Table of formation energy and mean nearest-neighbour distance for crystals of 5 elements

For 12 crystals of 5 elements I ran MACE-MPA-0 calculations in MACE. The table shows the resulting formation energy and mean nearest-neighbour distance.

| crystal | formation energy (eV/atom) | mean nearest-neighbour distance (Å) |
|---|---|---|
| InGe4BiSb2Te10 (Pm) | -0.1286 | 2.8572 |
| BaCaAl4Si2Pb2 (P3m1) | -0.1573 | 2.7085 |
| K3NbAg6P2S12 (I222) | -0.5591 | 2.3802 |
| Mg5ZnHg2Se4S4 (Imm2) | -0.9493 | 2.5014 |
| Zr5TiV2C4N4 (P2/m) | -1.1685 | 2.2101 |
| HfTi2Nb3CN5 (Cm) | -1.3141 | 2.1213 |
| CaLaAgTeO6 (F-43m) | -1.8557 | 2.1630 |
| Hf2TiSnPb4O12 (Imm2) | -2.3601 | 2.0972 |
| MgSc2Ga2CdO8 (Pm) | -2.5787 | 2.0065 |
| SrTiNbSnO6 (F-43m) | -2.6289 | 2.1707 |
| BaCaLuAsO6 (P4_2/mmc) | -2.7374 | 2.0912 |
| NaSr2LaTi4O12 (P-42m) | -3.2346 | 2.0927 |

InGe4BiSb2Te10 has the highest formation energy in the table at -0.1286 eV/atom, and NaSr2LaTi4O12 has the lowest formation energy at -3.2346 eV/atom. Crystals with a larger mean nearest-neighbour distance mostly have a higher formation energy as well, though not in every case. It doesn't hold for every pair. For SrTiNbSnO6 I get a mean nearest-neighbour distance of 2.1707 Å and a formation energy of -2.6289 eV/atom, for HfTi2Nb3CN5 a mean nearest-neighbour distance of 2.1213 Å and a formation energy of -1.3141 eV/atom, so SrTiNbSnO6 has the larger mean nearest-neighbour distance but its formation energy is lower.